The table below lists the electron affinity, minimum direct gap and ionisation energy of 6 sheets that contain antimony, calculated with HSEsol in VASP. The geometries entering these calculations come from a prior relaxation with r2SCAN+D3(BJ).

| crystal | form | electron affinity (eV) | minimum direct gap (eV) | ionisation energy (eV) |
|---|---|---|---|---|
| Sb2S3 | 3 layers | 5.15 | 0.83 | 5.973 |
| InSbS | 2 layers | 3.64 | 2.06 | 5.656 |
| BiSbTe2Se | single layer | 4.45 | 1.43 | 5.545 |
| Sb2Te3 | single layer | 4.31 | 1.21 | 5.335 |
| BiSb5Te9 | 2 layers | 4.44 | 0.74 | 5.175 |
| Sb4Te5Se | 3 layers | 4.52 | 0.52 | 5.046 |

In the table, InSbS has the largest minimum direct gap and Sb4Te5Se the smallest, with values of 2.06 eV and 0.52 eV respectively. In most cases, a crystal with a larger minimum direct gap also has a higher ionisation energy, though this should be read as a tendency rather than a strict rule. Looking closely, BiSbTe2Se and Sb2S3 do not fit the pattern. The minimum direct gap is 1.43 eV for BiSbTe2Se and 0.83 eV for Sb2S3, while the ionisation energy is 5.545 eV for BiSbTe2Se and 5.973 eV for Sb2S3, so the ionisation energy of BiSbTe2Se is lower.